The lattice parameter a, formation energy and lattice parameter b of 12 crystals of space group P2/m that contain sulfur are tabulated below. I obtained them from calculations with r2SCAN+D3(BJ), carried out in GPAW.

```
crystal	a (Å)	formation energy (eV/atom)	b (Å)
TaReW2S8	5.603	-0.756	3.2367
Mo2Se3S	5.655	-0.836	3.2675
TaNb2ReS8	5.731	-1.056	3.3120
TaPtS4	5.650	-0.777	3.5086
TaSnS4	5.768	-0.892	3.5313
Hf3NbS8	6.184	-1.712	3.5572
TiPtTe2S2	6.180	-0.766	3.5918
HfSnS4	5.911	-1.195	3.6337
PtSnSe2S2	5.733	-0.524	3.6975
Hf2TeSeS2	6.450	-1.566	3.7240
Sn2Se3S	6.543	-0.479	3.7828
PtSnTe2S2	6.129	-0.433	3.8495
```

No crystal in the table exceeds Sn2Se3S in lattice parameter a (6.543 Å), and none falls below TaReW2S8 (5.603 Å). Crystals with a larger lattice parameter a tend to have a larger lattice parameter b as well, though not in every case. I find that Hf3NbS8 and PtSnSe2S2 break the tendency. Hf3NbS8 has the larger lattice parameter a (6.184 Å to 5.733 Å), while its lattice parameter b, 3.5572 Å, is smaller than that of PtSnSe2S2, 3.6975 Å. Crystals that contain tantalum (4 of them) average 5.688 Å in lattice parameter a, while the remaining ones average 6.098 Å.